We calculated the lattice parameter c, formation energy, minimum direct gap and mean nearest-neighbour distance of 7 crystals of space group P-6 that contain nitrogen with PBEsol, using VASP. The values are collected below.

| crystal | c (Å) | formation energy (eV/atom) | minimum direct gap (eV) | mean nearest-neighbour distance (Å) |
|---|---|---|---|---|
| Sc3V3N8 | 3.28 | -1.123 | 1.1 | 1.82 |
| Zr3Ge3N8 | 3.25 | -0.760 | 1.5 | 1.91 |
| Hf3Ge3N8 | 3.24 | -0.825 | 1.6 | 1.90 |
| Zr3Si3N8 | 3.15 | -1.209 | 2.1 | 1.83 |
| Nb3B3N8 | 3.07 | -0.630 | 1.5 | 1.68 |
| Ti3Si3N8 | 3.03 | -1.258 | 2.1 | 1.79 |
| Si3C3N8 | 2.66 | -0.256 | 2.4 | 1.54 |

Si3C3N8 has the largest minimum direct gap, at 2.4 eV. Sc3V3N8 has the smallest, at 1.1 eV. Sorting by minimum direct gap roughly reverses the order by lattice parameter c: a larger minimum direct gap mostly goes with a smaller lattice parameter c. The tendency does not hold for Hf3Ge3N8 and Nb3B3N8. With a minimum direct gap of 1.6 eV against 1.5 eV, Hf3Ge3N8 still has a lattice parameter c of 3.24 Å, which is larger than the 3.07 Å of Nb3B3N8.